Films with (11-20) faces and their calculated electron affinity and mean nearest-neighbour distance

For this numerical experiment the electron affinity and mean nearest-neighbour distance of 8 films with (11-20) faces were calculated with PBEsol, using GPAW, and the results are collected in the following table.

| crystal | crystal structure | film | electron affinity (eV) | mean nearest-neighbour distance (Å) |
|---|---|---|---|---|
| VAlC2(11-20) | R3m | 6.5 Å | 3.9 | 1.8616 |
| Cd2SeS(11-20) | R3m | 8.4 Å | 4.3 | 2.5011 |
| MgZnSe2(11-20) | P3m1 | 8.2 Å | 3.7 | 2.4328 |
| AlInSe3(11-20) | R3c | 10.0 Å | 4.9 | 2.4856 |
| Rb2PdC2(11-20) | P-3m1 | 8.0 Å | 1.8 | 2.0781 |
| AlAs(11-20) | wurtzite | 8.1 Å | 3.9 | 2.4293 |
| LiInS2(11-20) | R3m | 7.5 Å | 3.9 | 2.4511 |
| Ge3TeSeS(11-20) | P3m1 | 7.9 Å | 4.1 | 2.5472 |

The electron affinity spans a range from 1.8 eV for Rb2PdC2(11-20) up to 4.9 eV for AlInSe3(11-20). The electron affinity and the mean nearest-neighbour distance broadly rise together: crystals whose electron affinity is larger usually also have a larger mean nearest-neighbour distance.

Not all crystals follow the trend, as VAlC2(11-20) and MgZnSe2(11-20) show. The electron affinity is larger for VAlC2(11-20) (3.9 eV versus 3.7 eV), but the mean nearest-neighbour distance of VAlC2(11-20), 1.8616 Å, is smaller than that of MgZnSe2(11-20), 2.4328 Å. In the results for AlInSe3(11-20) and Ge3TeSeS(11-20), the expected ordering is broken once more, as the mean nearest-neighbour distance of AlInSe3(11-20), 2.4856 Å, is smaller than the 2.5472 Å of Ge3TeSeS(11-20), even though AlInSe3(11-20) has the larger electron affinity, with 4.9 eV compared with 4.1 eV. For the 4 crystals that contain selenium, the mean electron affinity is 4.2 eV, and for all other crystals in the table it is 3.4 eV.